# Calculated surface energy and minimum direct gap of films that contain mercury

We calculated the surface energy and minimum direct gap of 9 films that contain mercury with PBEsol, using Quantum ESPRESSO 7.5, and the results are listed below.

| crystal | crystal structure | film | surface energy (J/m²) | minimum direct gap (eV) |
|---|---|---|---|---|
| Hg2SeS(010) | Cm | 10.6 Å | 0.17 | 0.669 |
| Cd3HgTe4(010) | Cm | 9.2 Å | 0.21 | 1.359 |
| Hg5TeSe4(100) | I-4m2 | 8.8 Å | 0.19 | 0.454 |
| Mg3Hg2SeS4(11-20) | R3m | 8.2 Å | 0.40 | 1.539 |
| Hg3SeS2(100) | I-4m2 | 6.3 Å | 0.25 | 0.702 |
| Zn4HgTe5(11-20) | R3m | 8.7 Å | 0.27 | 1.417 |
| Hg4TeSeS2(010) | Cm | 6.5 Å | 0.20 | 0.751 |
| Hg5Se4S(11-20) | R3m | 4.3 Å | 0.16 | 1.133 |
| ZnBeHgTe3(010) | Cm | 8.5 Å | 0.28 | 1.565 |

Crystals with a higher surface energy tend to have a larger minimum direct gap as well, though not in every case. Compare Hg5TeSe4(100) with Hg5Se4S(11-20): Hg5TeSe4(100) has a higher surface energy (0.19 J/m² versus 0.16 J/m²), and still its minimum direct gap of 0.454 eV is smaller than the 1.133 eV of Hg5Se4S(11-20). Mg3Hg2SeS4(11-20) comes out on top in surface energy, at 0.40 J/m², while Hg5Se4S(11-20) sits at the bottom with 0.16 J/m².